Arsenic-doped crystals: calculated substitution energy and change in volume per atom

This table collects our SevenNet-l3i5 results for the substitution energy and change in volume per atom of 7 arsenic-doped crystals. We run all calculations in SevenNet.

| crystal | crystal structure | defect | substitution energy (eV) | change in volume (%) |
|---|---|---|---|---|
| SiC | P6_3mc | As-doped, cell of 48 atoms | 2.4 | 3.0 |
| Nb5Si3 | P6_3/mcm | As-doped, cell of 32 atoms | 0.1 | 0.7 |
| Li2Se | antifluorite | As-doped, cell of 48 atoms | 2.2 | 0.6 |
| Ge3Sn | R3m | As-doped, cell of 28 atoms | 0.0 | 0.4 |
| SiGe | P2_1/m | As-doped, −1.2% biaxial strain in the (001) plane, cell of 32 atoms | 0.3 | 0.1 |
| MnS | R-3m | As-doped, cell of 28 atoms | 1.6 | -0.5 |
| MgTe2 | Pa-3 | As-doped, cell of 24 atoms | 0.8 | -1.7 |

The substitution energy is highest for As-doped SiC, at 2.4 eV, and lowest for As-doped Ge3Sn, at 0.0 eV. We find no clear link between change in volume per atom and substitution energy here. The report treats neutral defects and gives their energies for atom exchange with the pure elements.